### Calculated minimum direct gaps of crystals that contain sulfur

The following table holds calculated values of the minimum direct gaps for 15 crystals that contain sulfur. The calculations were done with HSE06@PBE in GPAW 26.7.0. Before these calculations, the structures were relaxed with PBE+D3(BJ). The mean atomic mass is listed for reference. It follows from the formula and is not a result of the calculations.

```
crystal,structure,minimum direct gap (eV),mean atomic mass (u)
ZrHf4Se8S2,P-3m1,2.1,100.1
W2TeS3,P-3m1,2.0,98.6
W2SeS3,P-6m2,1.7,90.5
In2Se2S,Cm,1.3,83.9
HfPtS4,C2/m,1.7,83.6
ZrSn3Se6S2,P3m1,1.6,82.1
SbSBr,Pnma,2.6,77.9
Sn3Se2S4,P-1,1.8,71.4
HfSn3SeS7,P3m1,2.0,69.8
TaReMo2S8,Pmm2,1.9,68.0
ZrSnSeS3,P3m1,2.2,64.2
Al4Te2SeS,Pm,1.6,59.3
AuSO3,P2_1/m,1.3,55.4
Ga8SeS7,P3m1,2.4,53.8
P2S3,P2_1/c,2.3,31.6
```

Within this table, the minimum direct gap gives no clear indication of the mean atomic mass.